**Point defects in crystals that contain iodine and their maximum shift of a host atom, maximum gap near the Fermi level and defect formation energy**

This table collects maximum shift of a host atom, maximum gap near the Fermi level and defect formation energy for 6 point defects in crystals that contain iodine, each calculated with r2SCAN in the unnamed code.

```
crystal	crystal structure	defect	max. shift of a host atom (Å)	max. gap near the Fermi level (eV)	defect formation energy (eV)
Cs2SnI5Br	I4mm	I-on-Sn antisite, cell of 36 atoms	0.2	0.8	3.67
CsGeI3	R3m	Ge vacancy, cell of 44 atoms	0.4	1.8	1.17
LaBi2IO4	P4/mmm	I vacancy, cell of 31 atoms	0.0	1.4	2.55
CsIO3	R3m	I interstitial, cell of 36 atoms	2.0	1.7	3.19
LaSc2S4I	P4/mmm	S vacancy, cell of 31 atoms	0.3	1.5	3.43
Rb2IBrO6	R3m	O interstitial, cell of 31 atoms	0.7	1.8	1.74
```

As a rule, the entries with a higher defect formation energy are those with a smaller maximum gap near the Fermi level. Compare the I interstitial in CsIO3 with the I vacancy in LaBi2IO4. The I interstitial in CsIO3 has the higher defect formation energy, 3.19 eV against 2.55 eV, and still its maximum gap near the Fermi level of 1.7 eV is larger than the 1.4 eV of the I vacancy in LaBi2IO4. All defects are neutral. Their energies refer to atoms exchanged with the pure elements.